## Films that contain hafnium: calculated ionisation energy and surface energy

Using Quantum ESPRESSO at the LDA level, we have calculated the ionisation energy and surface energy of 8 films that contain hafnium. The results are collected in the table below.

| crystal | crystal structure | film | ionisation energy (eV) | surface energy (J/m²) |
|---|---|---|---|---|
| ZrHfNi2Sn2(11-20) | R3m | 4.2 Å | 4.39 | 2.0 |
| Li2HfO3(100) | C2/m | 9.3 Å | 6.29 | 0.7 |
| CaHfO2F2(11-20) | R3m | 7.3 Å | 6.35 | 0.8 |
| HfSiO4(010) | Cmmm | 9.7 Å | 7.05 | 1.7 |
| HfO2(110) | rutile | 10.1 Å | 7.24 | 1.5 |
| ZrHfO4(010) | Pc | 15.0 Å | 7.39 | 2.2 |
| Hf3TiO8(010) | Immm | 10.0 Å | 7.51 | 1.4 |
| HfSnO4(100) | Cmmm | 6.7 Å | 7.97 | 1.1 |

The data provide no clear evidence of a correlation between the ionisation energy and the surface energy.